### Computed substitution energy and maximum gap near the Fermi level for point defects in crystals that contain carbon

For this numerical experiment the substitution energy and maximum gap near the Fermi level of 9 point defects in crystals that contain carbon were calculated with HSE06, using the unnamed code, and the results are collected in the following table.

| crystal | crystal structure | defect | substitution energy (eV) | max. gap near the Fermi level (eV) |
|---|---|---|---|---|
| CN | Pnnm | Ga-doped, cell of 64 atoms | 4.88 | 3.26 |
| CuCSN | R3m | Se-doped, cell of 32 atoms | 0.41 | 3.44 |
| Sc4C3 | I-43d | Y-doped, cell of 56 atoms | 0.83 | 1.03 |
| CaC2 | C2/m | Si-doped, cell of 72 atoms | 2.47 | 2.15 |
| CdCN2 | R-3m | Zn-doped, cell of 32 atoms | -0.18 | 3.42 |
| LiC2O2 | C2/m | Si-doped, cell of 50 atoms | -0.10 | 3.01 |
| AgBC4N4 | P-43m | As-doped, cell of 40 atoms | 2.28 | 4.89 |
| LaCO | C2/m | P-doped, cell of 24 atoms | 1.37 | 1.88 |
| Y2C3N6 | C2/m | Al-doped, cell of 33 atoms | 1.99 | 2.08 |

- The calculated maximum gap near the Fermi level reaches its largest value for As-doped AgBC4N4, namely 4.89 eV, and its smallest for Y-doped Sc4C3, namely 1.03 eV.
- Comparing the substitution energy with the maximum gap near the Fermi level, we find no consistent pattern in these data.
- For the 5 crystals that contain nitrogen, the mean maximum gap near the Fermi level is 3.42 eV, and for all other crystals in the table it is 2.02 eV.

The defects carry no charge, and their energies assume that atoms are exchanged with the pure elements.